We ran PBEsol calculations in VASP 6.6.1 on 13 crystals of space group C2 that contain oxygen and collected their band gap, effective hole mass and minimum optical phonon frequency in the table below.

| crystal | band gap (eV) | hole mass (mₑ) | min. optical phonon at Γ (cm⁻¹) |
|---|---|---|---|
| GeC3O8 | 4.201 | 2.04 | 143.79 |
| YScSi2O7 | 4.720 | 2.35 | 126.45 |
| MgZn5O6 | 0.999 | 0.52 | 112.53 |
| LiV2BiO7 | 2.355 | 1.34 | 92.43 |
| Si3CO8 | 5.837 | 2.18 | 80.57 |
| TiSi2O6 | 4.268 | 2.72 | 75.18 |
| SiGe2SnO8 | 2.906 | 3.21 | 73.32 |
| HfSi2O6 | 5.069 | 3.71 | 68.62 |
| ZrSi2O6 | 5.181 | 3.81 | 67.82 |
| KLiTa2O6 | 4.217 | 1.61 | 63.41 |
| LiCu4BiO4 | 0.826 | 1.49 | 55.91 |
| ZnSi2SnO7 | 3.027 | 1.89 | 43.77 |
| Te8O | 0.299 | 0.81 | 27.85 |

No crystal in the table has an effective hole mass above that of ZrSi2O6 (3.81 mₑ) or below that of MgZn5O6 (0.52 mₑ). If you sort by effective hole mass, you will see the band gap climb along with it for most of the crystals, though not for every one. Take SiGe2SnO8 (effective hole mass 3.21 mₑ, band gap 2.906 eV) and Si3CO8 (effective hole mass 2.18 mₑ, band gap 5.837 eV). The first has the larger effective hole mass, but its band gap is smaller, which goes against the trend. Look at TiSi2O6 2.72 mₑ, ZrSi2O6 3.81 mₑ, HfSi2O6 3.71 mₑ. One element moves down its group each time, yet the effective hole mass changes direction along the way. The mean effective hole mass is 2.84 mₑ among the 7 crystals that contain silicon and 1.30 mₑ among the rest.

Band gaps calculated with PBEsol are usually smaller than measured ones.